Below are density and volume per atom for 14 crystals of four elements. Every value comes from PET-OMat-S calculations done in UPET.

```
crystal       structure  density (g/cm³)  volume per atom (Å³)
FeCo2PtB4            Pm             9.99                   8.6
TiVMoN3            P3m1             6.91                   9.5
HfTi2C2N          P-3m1             8.01                  10.8
NbVAg2O6             R3             6.22                  12.2
YAlIn2N4           Cmmm             6.80                  12.3
Y3ScAl2N6            C2             5.06                  12.3
Ba2VNiO6         P4/mmm             6.09                  13.1
Sc2Pd3Ru3C2       P-4m2             8.70                  14.1
Sr2ZrHfO6          Amm2             6.24                  14.4
Mg2Cu2SnSb        P-4m2             5.73                  20.1
InBSbAs            Pmm2             5.75                  23.2
Al4Ga4Sb5As3       P3m1             4.58                  27.6
K2LiSbCl6         Fm-3m             2.46                  28.4
Ba2SnPbS4          P2_1             4.79                  31.6
```

Sorting by density roughly reverses the order by volume per atom, with a higher density usually meaning a smaller volume per atom. Compared with NbVAg2O6, Sc2Pd3Ru3C2 has a higher density, 8.70 g/cm³ against 6.22 g/cm³, and nevertheless a larger volume per atom, 14.1 Å³ against 12.2 Å³.

Why is Sc2Pd3Ru3C2 denser than NbVAg2O6 despite the larger volume per atom? Its atoms are heavier on average (74 u versus 46 u), which outweighs the extra volume in the ratio that defines density. A further pair goes against the trend as well. Compared with Y3ScAl2N6, Sr2ZrHfO6 has the higher density, 6.24 g/cm³ against 5.06 g/cm³, but its volume per atom, at 14.4 Å³, is larger than the 12.3 Å³ of Y3ScAl2N6. For Sr2ZrHfO6 the volume per atom is larger, yet the density is higher than for Y3ScAl2N6. Mean atomic mass settles it: 54 u for Sr2ZrHfO6 against 37 u for Y3ScAl2N6, and density is mass over volume per atom.